Listed here are 13 crystals that contain gallium together with their density, mean nearest-neighbour distance and band gap. The calculations used PBEsol+D3(BJ) as implemented in GPAW 26.7.0. Only the mean atomic mass is not calculated. It is fixed by the formula.

| crystal | density (g/cm³) | mean nearest-neighbour distance (Å) | band gap (eV) | mean atomic mass (u) |
|---|---|---|---|---|
| Al5GaN6 (P31m) | 3.8 | 1.8910 | 3.8 | 24.1 |
| Al2GaP3 (P3m1) | 3.0 | 2.3513 | 1.4 | 36.1 |
| GaCuO2 (P6_3/mmc) | 6.3 | 1.8829 | 0.9 | 41.3 |
| Ga2InN3 (P3m1) | 6.4 | 1.9829 | 0.4 | 49.4 |
| Ga4SbP3 (P-43m) | 4.7 | 2.4040 | 0.4 | 61.7 |
| Ga3SbPN (P3m1) | 5.4 | 2.2171 | 0.0 | 62.7 |
| AlGa2As3 (Imm2) | 4.8 | 2.4381 | 1.1 | 65.2 |
| Ga8Se5S3 (P3m1) | 4.9 | 2.4047 | 0.9 | 65.6 |
| Li2GaAu (F-43m) | 8.4 | 2.6262 | 0.0 | 70.1 |
| Ga2InAs3 (P3m1) | 5.5 | 2.4643 | 0.0 | 79.8 |
| GaAlSb2 (R3m) | 5.0 | 2.6257 | 0.5 | 85.1 |
| GaInSb2 (P3m1) | 5.9 | 2.6654 | 0.0 | 107.0 |
| GaBi (zinc blende) | 7.6 | 2.7065 | 0.0 | 139.4 |

On the whole, band gap runs against density: where the density is higher, the band gap tends to be smaller. Compare Ga2InN3 with Ga3SbPN. Ga2InN3 has the higher density, 6.4 g/cm³ against 5.4 g/cm³, and still its band gap of 0.4 eV is larger than the 0.0 eV of Ga3SbPN. At the top of the range in density stands Li2GaAu with 8.4 g/cm³. At the bottom stands Al2GaP3 with 3.0 g/cm³.